The table lists the density and volume per atom of 12 crystals that contain tantalum, calculated with PW91 in SIESTA 5.4.2. The mean atomic mass is derived from the composition and does not depend on the calculations.

```
crystal             structure  mean atomic mass (u)  density (g/cm³)  volume per atom (Å³)
HfTaNb2MoC5              Imm2                 70.13             10.2                 11.38
KTaO3        cubic perovskite                 53.61              6.9                 12.97
TaBiO4                   C2/c                 75.65              9.3                 13.57
TaBiO4                   Cmmm                 75.65              8.6                 14.62
TaV2              cubic Laves                 94.28             10.3                 15.18
Hf2TaNbV8                 R3m                 86.53              9.1                 15.80
Ba2LaTaO6                 R-3                 69.05              7.0                 16.44
TaAu3                   Fm-3m                192.96             18.2                 17.58
Ta3Au                   Fm-3m                184.95             17.1                 17.97
Cs4TaBiH12              P-3m1                 51.87              4.3                 20.09
TaNbSb2                  Imm2                129.34              9.9                 21.77
Ta2I                     C2/m                162.93             12.4                 21.86
```

In general, the density is higher where the mean atomic mass is higher. The tendency fails for Hf2TaNbV8 and HfTaNb2MoC5. Although Hf2TaNbV8 has the higher mean atomic mass, 86.53 u against 70.13 u, its density of 9.1 g/cm³ is lower than the 10.2 g/cm³ of HfTaNb2MoC5.

Despite heavier atoms, Hf2TaNbV8 is less dense than HfTaNb2MoC5. The reason is the larger volume per atom in Hf2TaNbV8: 15.80 Å³, against 11.38 Å³. Averaged over the 3 crystals that contain bismuth, the density is 7.4 g/cm³, compared with 11.2 g/cm³ for the rest. Of the crystals listed, TaAu3 has the highest density (18.2 g/cm³) and Cs4TaBiH12 the lowest (4.3 g/cm³).